## Density of states near the Fermi level and maximum shift of a host atom of point defects in crystals that contain carbon

This data set contains 12 point defects in crystals that contain carbon. For each, the unnamed code with PBE provides the calculated density of states near the Fermi level and maximum shift of a host atom.

| crystal | crystal structure | defect | DOS within 0.4 eV of the Fermi level (states/eV per atom) | max. shift of a host atom (Å) |
|---|---|---|---|---|
| Ti2C | Fd-3m | O interstitial, cell of 25 atoms | 0.52 | 0.051 |
| TaSi3Ge2C2 | Pm | Si-on-Ge antisite (2-fold site), cell of 32 atoms | 0.21 | 0.062 |
| Zr3CN2 | C2/m | N vacancy (site 3 of 3), cell of 23 atoms | 0.31 | 0.066 |
| ZrTi2C3 | P-3m1 | C vacancy (next to 6 Ti), cell of 23 atoms | 0.25 | 0.086 |
| ZrTa3C4 | P2_1/m | C vacancy (next to 3 Ta and 3 Zr), cell of 31 atoms | 0.32 | 0.090 |
| Ti4Mo4C5 | Cm | Ti vacancy (site 1 of 3), cell of 25 atoms | 0.56 | 0.100 |
| Zr2CN | P4/mmm | Zr vacancy (next to 6 N), cell of 47 atoms | 0.22 | 0.115 |
| HfTa3C4 | R-3m | H interstitial, +3% biaxial strain in the (111) plane, cell of 33 atoms | 0.31 | 0.185 |
| GeC | Imm2 | Ge vacancy (site 2 of 3), cell of 29 atoms | 0.27 | 0.267 |
| La2C3 | I-43d | C vacancy, cell of 39 atoms | 0.57 | 0.362 |
| Hf2CN | C2/m | C interstitial, cell of 33 atoms | 0.20 | 1.340 |
| GeSn2C | P-4m2 | Sn interstitial, cell of 33 atoms | 0.24 | 1.691 |

We see no clear link between the maximum shift of a host atom and the density of states near the Fermi level across this table. The Sn interstitial in GeSn2C has the largest maximum shift of a host atom in the table, at 1.691 Å, and the O interstitial in Ti2C has the smallest, at 0.051 Å.